Using the unnamed code, PBEsol calculations were carried out for 10 films with (110) faces. The table holds their calculated mean nearest-neighbour distance, ionisation energy and minimum direct gap.

| crystal | crystal structure | film | mean nearest-neighbour distance (Å) | ionisation energy (eV) | minimum direct gap (eV) |
|---|---|---|---|---|---|
| Mg2SbN3(110) | Cmc2_1 | 5.1 Å | 1.9715 | 5.3 | 0.83 |
| CuCl(110) | zinc blende | 9.4 Å | 2.2433 | 5.2 | 1.14 |
| Cd2TeSe(110) | – | 9 Å, Se at the surface | 2.6557 | 5.5 | 1.16 |
| ThBaTe4(110) | C2/m | 11.4 Å | 3.0605 | 4.8 | 1.19 |
| GaP(110) | zinc blende | 13.5 Å | 2.3386 | 5.3 | 1.61 |
| AlP(110) | zinc blende | 7.7 Å | 2.3341 | 5.8 | 1.73 |
| ZnBeTe2(110) | I-42d | 10.3 Å | 2.4482 | 5.2 | 2.06 |
| LaSO(110) | Cmce | 5.4 Å | 2.1472 | 4.0 | 2.10 |
| HfNF(110) | half-Heusler | 16.3 Å | 2.1552 | 5.0 | 3.45 |
| SrF2(110) | fluorite | 6.1 Å | 2.4292 | 6.3 | 5.36 |

ThBaTe4(110) had the largest mean nearest-neighbour distance, at 3.0605 Å, and Mg2SbN3(110) the smallest, at 1.9715 Å. The ionisation energy and the mean nearest-neighbour distance showed no evident connection across these crystals.